Computed density, mean nearest-neighbour distance and elastic constant C13 of crystals that contain nitrogen

The table lists the density, mean nearest-neighbour distance and elastic constant C13 of 9 crystals that contain nitrogen. All values were calculated with LDA in VASP.

```
crystal    structure  density (g/cm³)  mean nearest-neighbour distance (Å)  C13 (GPa)
NbW2CN2        P-6m2            13.59                                2.176        216
HfCrW2N2        P4mm            15.13                                2.093        193
NbN           I4_1md             8.45                                2.195        165
Mg2SiSnN4        I-4             4.37                                1.873        139
B2PN           P-4m2             3.27                                1.717        124
YGaN2           P3m1             5.44                                2.002        114
YScGaN3         P3m1             6.00                                2.220        111
NaNO3           R-3c             2.52                                1.464         29
Li5InTeN2     P4/mmm             3.60                                2.109         26
```

Where the elastic constant C13 was higher, the density was mostly higher too. Mg2SiSnN4 and YScGaN3 did not fit this. The elastic constant C13 of Mg2SiSnN4 was higher (139 GPa against 111 GPa), but its density, 4.37 g/cm³, was lower than the 6.00 g/cm³ of YScGaN3. The elastic constant C13 was highest for NbW2CN2 and lowest for Li5InTeN2, with values of 216 GPa and 26 GPa.